## Point defects in crystals that contain vanadium: change in volume per atom and density of states near the Fermi level

For 8 point defects in crystals that contain vanadium, the change in volume per atom and density of states near the Fermi level were calculated with PBEsol, using the unnamed plane-wave code, and the results are collected in the following table.

\begin{tabular}{lrrrr}
\hline
crystal & crystal structure & defect & change in volume (\%) & DOS within 0.4 eV of the Fermi level (states/eV per atom) \\
\hline
TaVC2 & R-3m & Pb-doped, cell of 28 atoms & 3.017 & 0.410 \\
VCrO3 & R3c & Cd-doped, cell of 40 atoms & 2.580 & 0.420 \\
V5S4 & I4/m & Te-doped, cell of 27 atoms & 2.623 & 0.642 \\
NbVC2 & P-6m2 & S-doped, cell of 36 atoms & 2.034 & 0.739 \\
V3Cu2 & I4/mmm & Ni-doped, cell of 25 atoms & -0.387 & 0.794 \\
VIr & P4/mmm & Co-doped, cell of 32 atoms & -0.901 & 1.065 \\
VRh & P4/mmm & Co-doped, cell of 32 atoms & -0.854 & 1.082 \\
VRu & CsCl type & 12.5\% Mn & 0.015 & 1.312 \\
\hline
\end{tabular}

At the extremes of the table are Pb-doped TaVC2, whose change in volume per atom of 3.017 % is the largest change in volume per atom listed, and Co-doped VIr, whose change in volume per atom of -0.901 % is the smallest change in volume per atom. The density of states near the Fermi level and the change in volume per atom move in opposite directions in most cases, though not in every pair of crystals. VRu with 12.5% Mn departs from this tendency. Its density of states near the Fermi level is higher than that of Co-doped VIr (1.312 states/eV per atom against 1.065 states/eV per atom), yet its change in volume per atom is larger (0.015 % against -0.901 %).